## Calculated shear modulus and net spin moment per atom for crystals that contain manganese

The table below lists the shear modulus and net spin moment per atom of 8 crystals that contain manganese. All values were calculated with PBEsol in the unnamed code.

```
crystal     structure  shear modulus (GPa)  net moment per atom (μB)
KLiMnCl6         P312                  7.0                      0.33
MnAlCdAgO4        I-4                 15.0                      0.61
MnInGe         P4/nmm                 50.3                      0.74
K2MnCoF6       P4/mmm                 28.7                      0.77
Mn3As           Pm-3n                 51.0                      0.83
Mn6AlCuC2      P4/mmm                114.4                      1.01
Mn6AlAuC2      P4/mmm                114.9                      1.04
Mn6AlAgC2      P4/mmm                110.9                      1.08
```

The crystal with the highest shear modulus is Mn6AlAuC2 (114.9 GPa), and the one with the lowest shear modulus is KLiMnCl6 (7.0 GPa). There is a tendency in the table: where the shear modulus is higher, the net spin moment per atom is usually larger as well. It is a tendency, not a strict law, so some crystals may not follow it. We can see an exception when we compare MnInGe with K2MnCoF6. MnInGe has the higher shear modulus (50.3 GPa against 28.7 GPa), and yet its net spin moment per atom of 0.74 μB is smaller than the 0.77 μB of K2MnCoF6.